This table holds calculated formation energy and band gap for 9 crystals of 5 elements. The calculations used PBEsol and were run in the unnamed plane-wave code. Unlike the other columns, the mean atomic mass follows directly from the formula.

```
crystal         structure  formation energy (eV/atom)  mean atomic mass (u)  band gap (eV)
CaGeSnPb5O2          Amm2                     -0.5412                 129.9            0.0
Nb3Ir3Si2GeSn          Pm                     -0.3699                 110.3            0.0
Cs3Rb3I2BrCl3        Cmm2                     -1.8377                  91.3            3.8
AlGa3GeSb2Te           Cm                     -0.1334                  85.0            0.3
Sr2CaGa3Sn3H3          R3                     -0.4857                  65.3            0.4
Ba3SrZr2Pb2O12       I4mm                     -2.5508                  64.4            0.7
BaSrZrHfO6         P4/nmm                     -3.3748                  59.1            3.4
BaSrHfTiO6       P4_2/mmc                     -3.3050                  54.7            2.4
Sr4Zr2HfTiO12        P4/m                     -3.3420                  47.6            2.8
```

In most cases, the crystal with the higher formation energy has the smaller band gap. An exception: Cs3Rb3I2BrCl3 has a higher formation energy than BaSrHfTiO6 (-1.8377 eV/atom against -3.3050 eV/atom), yet its band gap of 3.8 eV is larger than the 2.4 eV of BaSrHfTiO6. The highest formation energy is found for AlGa3GeSb2Te, with -0.1334 eV/atom. The lowest is found for BaSrZrHfO6, with -3.3748 eV/atom. PBEsol usually gives band gaps smaller than measured values.